## Calculated transverse speed of sound, density, maximum zone-centre phonon frequency without LO shift and bulk modulus for crystals that contain nitrogen

This table gives the transverse speed of sound, density, maximum zone-centre phonon frequency without LO shift and bulk modulus of 9 crystals that contain nitrogen. The values are results of calculations with SevenNet-l3i5 in SevenNet.

```
crystal     structure  transverse speed of sound (km/s)  density (g/cm³)  max. phonon at Γ, no LO shift (cm⁻¹)  bulk modulus (GPa)
Sc2AlN3            R3                             4.188              3.5                                   661                 154
WN           wurtzite                             2.313             13.7                                   701                 293
Mg2SiSnN4          C2                             4.210              4.2                                   780                 141
Sc2AlGa3N6       P2/m                             4.151              5.5                                   695                 216
BaCNClO        P2_1/m                             1.966              3.5                                  2236                  30
TiRuCN         P4/mmm                             3.022              7.2                                   551                 280
Nb7WCN5          Amm2                             3.200              8.9                                   572                 274
Ti3MoN2          Imm2                             3.839              6.0                                   598                 203
TiNbVN3          Imm2                             3.948              6.6                                   575                 319
```

A trend is visible. Crystals with a higher bulk modulus mostly show a higher density. Not every pair follows this. TiNbVN3 has a bulk modulus of 319 GPa, and Nb7WCN5 one of 274 GPa. The density of TiNbVN3 is lower, however, at 6.6 g/cm³ compared with 8.9 g/cm³.